Below are 15 crystals of space group Imm2 with their longitudinal speed of sound and estimated Vickers hardness, all computed at the PBE level using GPAW.

| crystal | longitudinal speed of sound (km/s) | estimated Vickers hardness (GPa) |
|---|---|---|
| B3SbAs2 | 6.92 | 16 |
| Al3As2P | 6.33 | 6 |
| In3SbAsP | 3.90 | 4 |
| B3P2N | 11.97 | 28 |
| In2BAsP2 | 5.19 | 7 |
| In3AsP2 | 4.44 | 4 |
| AlGa2Sb2As | 4.40 | 5 |
| Si2Sn | 5.67 | 7 |
| AlGaInSb3 | 3.90 | 4 |
| AlGaInAs3 | 4.71 | 5 |
| Al3AsP2 | 7.02 | 7 |
| B3SbP2 | 8.37 | 19 |
| Si3Ge2Sn | 5.66 | 7 |
| Al3SbAs2 | 5.32 | 5 |
| Si2SnC3 | 8.79 | 21 |

- Taken as a group, the 4 crystals that contain boron have a mean longitudinal speed of sound of 8.11 km/s, while the others have one of 5.47 km/s.
- As the longitudinal speed of sound rises, the estimated Vickers hardness mostly rises too, though not in every case.
- Al3As2P runs against this trend: its longitudinal speed of sound is higher than that of In2BAsP2 (6.33 km/s against 5.19 km/s), yet its estimated Vickers hardness, at 6 GPa, is lower than the 7 GPa of In2BAsP2.